The table below lists the volume per atom, density and band gap of 8 crystals that contain oxygen, all calculated with rev-vdW-DF2 in Quantum ESPRESSO.

```
crystal            volume per atom (Å³)  density (g/cm³)  band gap (eV)
CdCuSn2O4 (P4mm)                 16.218              6.1          0.000
TlAuO2 (P4mm)                    15.492             11.6          0.000
ZnCu2WO4 (P4/mmm)                10.366              8.8          0.000
AgPO3 (R3m)                      13.684              4.5          1.193
LiSbO2 (P4mm)                    14.891              4.5          1.398
PbO (wurtzite)                   21.735              8.5          1.768
LiPO3 (R3m)                      15.708              1.8          3.072
P2O3 (Fd-3m)                     16.840              2.2          4.089
```

As a rule, the density falls as the band gap rises in this table. Not every pair fits. With a band gap of 1.768 eV, PbO is ahead of AgPO3 at 1.193 eV, but its density of 8.5 g/cm³ is higher than the 4.5 g/cm³ of AgPO3. TlAuO2 tops the list for density with 11.6 g/cm³, while LiPO3 comes last with 1.8 g/cm³. On average, the density comes to 2.8 g/cm³ for the 3 crystals that contain phosphorus, and to 7.9 g/cm³ for the rest.